Below you will find 8 crystals that contain nickel with their maximum atomic spin moment and density of states near the Fermi level, all of them computed with rMS-RPBEl in VASP. I should mention that the geometries were relaxed with PBEsol before these calculations were done.

```
crystal    structure  max. spin moment of an atom (μB)  DOS within 0.2 eV of the Fermi level (states/eV per atom)
Ni2Pd      CdI2 type                             0.830                                                      1.203
SrVNiAs2       I-4m2                             1.462                                                      0.421
Co2NiRh         Pmm2                             1.956                                                      0.737
FeCoNiPt        Pmmm                             3.030                                                      0.433
SrMnNiAs2      I-4m2                             3.305                                                      0.465
MnAlNiAu        Pmmm                             3.512                                                      0.602
MnAlNiIr        Pmmm                             3.588                                                      0.358
MnAlNiRh        Pmmm                             3.681                                                      0.330
```

Looking down the columns, the crystals with the higher density of states near the Fermi level usually have the smaller maximum atomic spin moment. MnAlNiAu and SrVNiAs2 go against this. The density of states near the Fermi level of MnAlNiAu is higher (0.602 states/eV per atom against 0.421 states/eV per atom), but its maximum atomic spin moment is larger than that of SrVNiAs2 (3.512 μB against 1.462 μB). The 4 crystals that contain manganese have a mean density of states near the Fermi level of 0.439 states/eV per atom, the others one of 0.699 states/eV per atom. Ni2Pd has the highest density of states near the Fermi level in the table, 1.203 states/eV per atom, and MnAlNiRh the lowest, 0.330 states/eV per atom. Whether every one of these crystals can be made is not something these calculations can tell us, and a few exist only on paper.